This screening covered 9 crystals of two elements. Their density, volume per atom and maximum atomic spin moment were computed with PBEsol in the unnamed plane-wave code and are collected in the table.

```
crystal             density (g/cm³)  volume per atom (Å³)  max. spin moment of an atom (μB)
FePd (C2/m)                  10.193                  13.2                               2.9
FePt (C2/m)                  15.503                  13.4                               2.9
MnFe2 (P-3m1)                 8.626                  10.7                               2.1
VSe (NiAs type)               6.485                  16.6                               1.7
Fe3S4 (F-43m)                 4.985                  14.1                               1.3
VS2 (Imma)                    2.249                  28.3                               0.9
ZrV (Cmmm)                    6.814                  17.3                               0.5
CuRu3 (Cu3Au type)           11.688                  13.0                               0.4
FeGe2 (P4/mmm)                7.893                  14.1                               0.2
```

The volume per atom ranges from 10.7 Å³ for MnFe2 to 28.3 Å³ for VS2. Where the volume per atom is larger, the density is usually lower. Compare FePt and MnFe2. The volume per atom of FePt (13.4 Å³) is larger than that of MnFe2 (10.7 Å³), but the density of FePt (15.503 g/cm³) is higher than that of MnFe2 (8.626 g/cm³). The larger volume per atom of FePt is more than made up for by the mass of its atoms. With a mean atomic mass of 125.5 u, against 55.5 u for MnFe2, FePt ends up the denser of the two.